What follows is a table of 10 crystals of two elements. The degree of spin polarisation near the Fermi level and net spin moment per atom in it were calculated at the revTPSS level with VASP 6.6.1. The crystal structures were relaxed beforehand with PBE, not with the method used for these values.

```json
[
  {"crystal": "ZrCo", "structure": "CsCl type", "degree of spin polarisation (%)": 60, "net moment per atom (μB)": 0.487},
  {"crystal": "FeB", "structure": "Pnma", "degree of spin polarisation (%)": 58, "net moment per atom (μB)": 0.633},
  {"crystal": "MnZn3", "structure": "P6_3/mmc", "degree of spin polarisation (%)": 24, "net moment per atom (μB)": 0.822},
  {"crystal": "Co4N", "structure": "P-43m", "degree of spin polarisation (%)": 39, "net moment per atom (μB)": 0.927},
  {"crystal": "TmN", "structure": "rock salt", "degree of spin polarisation (%)": 97, "net moment per atom (μB)": 0.979},
  {"crystal": "FeSe", "structure": "NiAs type", "degree of spin polarisation (%)": 42, "net moment per atom (μB)": 1.230},
  {"crystal": "FePd", "structure": "R-3m", "degree of spin polarisation (%)": 69, "net moment per atom (μB)": 1.649},
  {"crystal": "FeNi", "structure": "WC type", "degree of spin polarisation (%)": 61, "net moment per atom (μB)": 1.659},
  {"crystal": "FeO", "structure": "NiAs type", "degree of spin polarisation (%)": 99, "net moment per atom (μB)": 1.999},
  {"crystal": "CrSe", "structure": "wurtzite", "degree of spin polarisation (%)": 100, "net moment per atom (μB)": 2.000}
]
```

As a rough rule, crystals with a higher degree of spin polarisation near the Fermi level here also tend to have a larger net spin moment per atom, though not in every case. For ZrCo and Co4N, the degree of spin polarisation near the Fermi level is 60 % and 39 %, and the net spin moment per atom is 0.487 μB and 0.927 μB. Here the crystal with the higher degree of spin polarisation near the Fermi level has the smaller net spin moment per atom, against the tendency.